Here 7 crystals of space group Fd-3m are set side by side by their density, shear modulus and transverse speed of sound. Every value was computed with LDA using SIESTA 5.4.2.

```
crystal  density (g/cm³)  shear modulus (GPa)  transverse speed of sound (km/s)
Nb                 8.583                   48                             2.377
SnS2               4.490                   29                             2.543
LiGa               4.530                   36                             2.824
TiO2               1.861                   17                             3.027
CsAlO2             4.922                   48                             3.132
RbAlO2             3.807                   42                             3.315
Co3N4              6.580                   73                             3.328
```

There is a general trend linking the two properties. Crystals whose density is higher mostly have a shear modulus that is higher too. The comparison between Nb and Co3N4 breaks the pattern. The density is 8.583 g/cm³ for Nb and 6.580 g/cm³ for Co3N4, but the shear modulus of Nb, 48 GPa, is lower than the 73 GPa found for Co3N4. TiO2 has the lowest density in the table (1.861 g/cm³), and Nb the highest (8.583 g/cm³). The 3 crystals in the table that contain oxygen have a mean density of 3.530 g/cm³, compared with 6.046 g/cm³ for the rest.